Results for films with (100) faces that contain silicon, work function and density of states near the Fermi level

The table lists 6 films with (100) faces that contain silicon. For each, the work function and density of states near the Fermi level come from PBEsol calculations run in Quantum ESPRESSO. The geometries come from a prior relaxation with PBE.

| crystal | crystal structure | film | work function (eV) | DOS within 0.2 eV of the Fermi level (states/eV per atom) |
|---|---|---|---|---|
| VReSi4(100) | C2/m | 15.4 Å | 4.53 | 0.45 |
| Ni2SiGe(100) | P2_1 | 9.3 Å | 4.66 | 0.41 |
| Pd2SiGe(100) | Pmn2_1 | 3.5 Å | 4.81 | 0.40 |
| PtSi(100) | Pnma | 11.3 Å | 5.04 | 0.29 |
| TiSi(100) | Pnma | 13.1 Å | 3.01 | 0.56 |
| NiPtSi2(100) | Pmn2_1 | 10.6 Å | 4.95 | 0.36 |

The work function is largest for PtSi(100) (5.04 eV) and smallest for TiSi(100) (3.01 eV). Ranking the crystals by work function gives the ranking by density of states near the Fermi level turned upside down, with no exceptions.